Using GPAW and LDA, the work function and density of states near the Fermi level were calculated for 8 films that contain molybdenum. The results are tabulated below. The crystal structures used here had previously been relaxed with PBEsol.

| crystal | crystal structure | film | work function (eV) | DOS within 0.2 eV of the Fermi level (states/eV per atom) |
|---|---|---|---|---|
| Ti2Mo5(100) | C2/m | 9.8 Å | 4.01 | 0.936 |
| ZrIr2MoSi2(010) | Pmc2_1 | 7.2 Å | 4.14 | 0.912 |
| NbMo2(10-10) | – | 12 Å, Mo at the surface | 4.24 | 0.743 |
| TiMo6(100) | C2/m | 8.9 Å | 4.34 | 0.729 |
| WMo2(110) | – | 9 Å, Mo at the surface | 4.96 | 0.848 |
| MoP4(001) | C2/c | 10.8 Å | 5.10 | 0.303 |
| CoNiMoB4(001) | – | 12 Å, Ni at the surface | 5.34 | 0.265 |
| MoSiO4(100) | Cmmm | 12.7 Å | 6.12 | 0.183 |

In general, the density of states near the Fermi level falls as the work function rises, though not in every case. WMo2(110) and NbMo2(10-10) run counter to this tendency. WMo2(110) has the larger work function of the two, 4.96 eV against 4.24 eV, but a higher density of states near the Fermi level, 0.848 states/eV per atom against 0.743 states/eV per atom. Of all entries, MoSiO4(100) shows the largest work function (6.12 eV). At the other end stands Ti2Mo5(100), with 4.01 eV.